Here are 8 elemental crystals with their density and volume per atom. The values were calculated with BLYP+D3, using VASP.

```
crystal       density (g/cm³)  volume per atom (Å³)
Ge (diamond)              4.8                 25.07
Au (fcc)                 18.0                 18.14
Fe (bcc)                  8.3                 11.12
Pt (fcc)                 21.0                 15.41
Si (diamond)              2.2                 20.98
Os (hcp)                 22.0                 14.37
Mg (hcp)                  1.8                 21.83
Ge (I4/mmm)               5.2                 23.26
```

The density ranges from 1.8 g/cm³ for Mg up to 22.0 g/cm³ for Os. On the whole, the density goes down as the volume per atom goes up: where the volume per atom is larger, the density is mostly lower. The tendency does not hold for Ge (diamond) and Mg. Although Ge (diamond) has a larger volume per atom (25.07 Å³ against 21.83 Å³), its density (4.8 g/cm³) is higher than that of Mg (1.8 g/cm³). Although each atom in Ge (diamond) takes up more room than in Mg, Ge (diamond) is denser. Its atoms are heavier on average, 72.63 u against 24.30 u, and because density is mean atomic mass divided by volume per atom, that difference outweighs the larger volume. Another pair that does not fit is Pt and Fe. Although Pt has the larger volume per atom, at 15.41 Å³ versus 11.12 Å³, its density is higher: 21.0 g/cm³ against 8.3 g/cm³ for Fe. Pt is denser than Fe even with its larger volume per atom. The whole explanation is atomic mass: the mean for Pt is 195.08 u, for Fe it is 55.84 u. Density being mean atomic mass over volume per atom, the heavier atoms decide it.